Calculations with r2SCAN in VASP yield the densities of states near the Fermi level of the 10 crystals that contain nickel in the table. The calculations start from structures relaxed earlier with PBE. The mean atomic mass comes from the formula, not from the calculations.

| crystal | structure | mean atomic mass (u) | DOS within 0.2 eV of the Fermi level (states/eV per atom) |
|---|---|---|---|
| Ni3Pd | P4/mmm | 70.62 | 1.343 |
| NiIrRu2 | P3m1 | 113.26 | 0.986 |
| YAlNi | P-62m | 58.19 | 0.717 |
| LaNi2Si2 | I4/mmm | 62.49 | 0.703 |
| TaCo3Ni3Mo | Pm | 78.72 | 0.702 |
| FeNi2Ir | Pmm2 | 91.36 | 0.678 |
| Mg2Ni3Pd3N2 | P4mm | 57.20 | 0.603 |
| ZrNi | Cmcm | 74.96 | 0.596 |
| Ti2Ni3PtSi2 | Pm | 65.38 | 0.437 |
| NiPdSn2 | P2_1/m | 100.63 | 0.329 |

Of the crystals listed, Ni3Pd has the highest density of states near the Fermi level, at 1.343 states/eV per atom, and NiPdSn2 the lowest density of states near the Fermi level, at 0.329 states/eV per atom. In this table, the density of states near the Fermi level and the mean atomic mass show no clear connection.